The table below lists the mean nearest-neighbour distance and formation energy of 17 crystals that contain boron, all calculated with PBE in Quantum ESPRESSO. Whether all of these crystals can be made is not something these calculations reveal. Some exist only on paper.

| crystal | structure | mean nearest-neighbour distance (Å) | formation energy (eV/atom) |
|---|---|---|---|
| BAsO4 | I-4 | 1.52 | -1.62 |
| LaSc3B4O12 | R32 | 1.54 | -3.05 |
| BSbO4 | P3_121 | 1.55 | -1.53 |
| Zn4B3SbO10 | Cm | 1.58 | -1.75 |
| LiPbBO4 | I-4 | 1.65 | -1.67 |
| VBC2 | R3m | 1.74 | 0.38 |
| Y2GaBN4 | Cm | 1.75 | -0.85 |
| CaB6 | Pm-3m | 1.87 | -0.41 |
| BaSrLi2B6S12 | P1 | 1.99 | -0.93 |
| MgHf2B6 | R-3m | 2.04 | -0.66 |
| AlB2AsP2 | P3m1 | 2.04 | -0.18 |
| B2BiAs | P-4m2 | 2.19 | 0.51 |
| InBAsP | Pmm2 | 2.22 | 0.14 |
| NbCoB | P-62m | 2.28 | -0.54 |
| Al3BAs4 | P-43m | 2.29 | -0.24 |
| In5B2As3P4 | R3m | 2.38 | 0.15 |
| LaAl2B | P6_222 | 2.43 | -0.17 |

On the whole, the formation energy is higher where the mean nearest-neighbour distance is larger, although this is a tendency and not a strict rule. NbCoB and VBC2 go against this. Although NbCoB has the larger mean nearest-neighbour distance of the two (2.28 Å and 1.74 Å), its formation energy of -0.54 eV/atom is lower than the 0.38 eV/atom of VBC2. If we take the 5 crystals that contain oxygen, their formation energy averages -1.92 eV/atom. For the rest of the table the average is -0.23 eV/atom.